For this table I ran VASP with r2SCAN on 12 crystals of space group P-4m2 and took their density of states near the Fermi level and net spin moment per atom from the output. The atomic positions and cells were taken from a prior PBE relaxation. The column with the mean atomic mass is taken from the formula, not from the calculations.

```
crystal	mean atomic mass (u)	DOS within 0.2 eV of the Fermi level (states/eV per atom)	net moment per atom (μB)
Cr2HF	31.0	0.87	1.6
V3C2F	32.6	0.56	0.5
NbVO4	34.6	0.07	0.3
RbScCuN2	44.4	0.18	0.2
TiTaO4	48.8	0.38	0.2
MnFeCo2Ni4	57.9	0.69	1.6
Mn3Fe3Sn2N2	59.8	0.80	1.5
Fe3Ni3Pt2	91.7	0.70	1.6
MnFeNi4Pt2	92.0	0.44	1.3
Fe2Co3Pt3	109.2	0.61	1.6
Fe3Pd3Pt2	109.6	0.70	1.4
Fe2Pd3Pt3	127.0	0.67	1.2
```

There is a loose tendency for crystals with a higher density of states near the Fermi level to have a larger net spin moment per atom too. Fe3Pd3Pt2 and Fe2Co3Pt3 don't fit the trend. Although Fe3Pd3Pt2 has the higher density of states near the Fermi level (0.70 states/eV per atom versus 0.61 states/eV per atom), its net spin moment per atom is smaller: 1.4 μB against 1.6 μB. I see this again for Mn3Fe3Sn2N2 against MnFeCo2Ni4. The values of 0.80 states/eV per atom and 0.69 states/eV per atom make Mn3Fe3Sn2N2 the one with the higher density of states near the Fermi level, whereas its net spin moment per atom, at 1.5 μB, is smaller than the value for MnFeCo2Ni4, 1.6 μB. If I take only the 7 crystals that contain iron, the net spin moment per atom averages 1.5 μB. The others average 0.6 μB. These results don't show which of the crystals can be made. Some of them exist only on paper.